# Films with (110) faces: electron affinity, band gap and ionisation energy

Using VASP with r2SCAN, the electron affinity, band gap and ionisation energy were calculated for 11 films with (110) faces. The table shows the results. The crystal structures were relaxed beforehand with PBEsol, a different method from the one used for these values.

\begin{tabular}{lrrrrr}
\hline
crystal & crystal structure & film & electron affinity (eV) & band gap (eV) & ionisation energy (eV) \\
\hline
CdTe(110) & zinc blende & 11.4 Å & 3.67 & 1.8 & 5.5 \\
InSb(110) & – & 9 Å, Sb at the surface & 3.77 & 1.0 & 4.7 \\
GeS2(110) & I-42d & 9.8 Å & 4.59 & 2.3 & 6.9 \\
SiO2(110) & C222\_1 & 4.4 Å & 2.40 & 6.4 & 8.8 \\
PbSe(110) & rock salt & 10.8 Å & 4.26 & 0.2 & 4.5 \\
InAs(110) & – & 13 Å, As at the surface & 4.18 & 0.9 & 5.1 \\
AlN(110) & – & 11 Å, Al at the surface & 2.71 & 3.1 & 5.8 \\
CdO(110) & zinc blende & 10.8 Å & 5.25 & 0.7 & 5.9 \\
NaPN2(110) & I-42d & 10.5 Å & 2.07 & 3.4 & 5.4 \\
SiGeO4(110) & I4\_1md & 8.6 Å & 5.36 & 3.6 & 9.0 \\
ZrO2(110) & I4\_1/amd & 8.5 Å & 2.45 & 4.1 & 6.6 \\
\hline
\end{tabular}

The ionisation energy ranges from 4.5 eV for PbSe(110) to 9.0 eV for SiGeO4(110). On the whole, the ionisation energy is higher where the band gap is larger. Against this tendency, NaPN2(110) has a larger band gap than CdO(110) (3.4 eV against 0.7 eV) and still a lower ionisation energy (5.4 eV against 5.9 eV). A mean ionisation energy of 7.6 eV is found for the 4 crystals that contain oxygen, and one of 5.4 eV for the others.